Listed here are 8 crystals of space group P3m1 with their density and Fermi velocity, calculated at the PBEsol level using VASP 6.6.1.

| crystal | density (g/cm³) | mean Fermi velocity (×10⁵ m/s) |
|---|---|---|
| In2AgAu | 10.7 | 8.1 |
| ZrWN | 11.7 | 6.3 |
| FeCuSbAs | 8.2 | 3.6 |
| CdSiSeC | 4.9 | 3.1 |
| HfTaC | 14.1 | 3.0 |
| MnMoH | 9.1 | 2.9 |
| Co2NiRu | 10.3 | 2.8 |
| NiCu | 9.4 | 2.5 |

I find no clear connection between the density and the Fermi velocity of these crystals. HfTaC has the highest density in the table, at 14.1 g/cm³, while CdSiSeC has the lowest, at 4.9 g/cm³.